The table lists the elastic constant C33, bulk modulus and maximum zone-centre phonon frequency without LO shift of 8 crystals that contain lithium, calculated with PET-OMat-S in UPET.

| crystal | structure | C33 (GPa) | bulk modulus (GPa) | max. phonon at Γ, no LO shift (cm⁻¹) |
|---|---|---|---|---|
| Li3AuCl4 | I4/mmm | 29.39 | 31.7 | 234.1 |
| Li2CoCuO4 | I-4m2 | 154.69 | 114.2 | 540.0 |
| Li18Si3Pb5 | P3m1 | 84.64 | 31.0 | 406.9 |
| Li6SeS2 | I4/mmm | 76.96 | 37.9 | 466.7 |
| Li4WO4 | I4/m | 98.03 | 77.5 | 716.1 |
| Li2TiAu | P4/mmm | 67.70 | 52.9 | 443.0 |
| LiAlS2 | P3m1 | 62.48 | 41.1 | 554.1 |
| Li2AuP | P6_3/mmc | 85.62 | 60.0 | 420.5 |

Crystals with a higher elastic constant C33 mostly have a higher bulk modulus. Compare Li18Si3Pb5 and LiAlS2: Li18Si3Pb5 has the higher elastic constant C33 (84.64 GPa, 62.48 GPa), but the lower bulk modulus (31.0 GPa, 41.1 GPa). Split the table: 3 crystals contain gold, with a mean elastic constant C33 of 60.90 GPa. The others average 95.36 GPa.